Crystals of two elements: formation energy, density and volume per atom

The following 9 crystals of two elements are listed with their formation energy, density and volume per atom, as calculated in MACE 0.3.16 with MACE-MPA-0. The mean atomic mass is not a calculated result. It follows from the formula.

| crystal | structure | formation energy (eV/atom) | density (g/cm³) | volume per atom (Å³) | mean atomic mass (u) |
|---|---|---|---|---|---|
| GeO2 | P6_322 | -1.7648 | 3.2 | 18.3 | 34.88 |
| TiSi2 | Cmcm | -0.5684 | 4.0 | 14.3 | 34.68 |
| Zn3P2 | Pn-3m | -0.0058 | 4.6 | 18.6 | 51.62 |
| Al3Rh | P4/mmm | -0.4924 | 5.0 | 15.2 | 45.96 |
| Li3Au | Fm-3m | -0.4015 | 5.8 | 15.6 | 54.45 |
| Mn3Ga4 | Immm | -0.0644 | 7.3 | 14.4 | 63.39 |
| In2Ag | P-3m1 | 0.0134 | 7.9 | 23.5 | 112.50 |
| Ni5Cu3 | I4/mmm | 0.0433 | 8.9 | 11.3 | 60.51 |
| ReW4 | R-3m | 0.0409 | 19.4 | 15.8 | 184.31 |

Volume per atom: maximum 23.5 Å³ (In2Ag), minimum 11.3 Å³ (Ni5Cu3). For these crystals, mean atomic mass and volume per atom are not related in any evident way.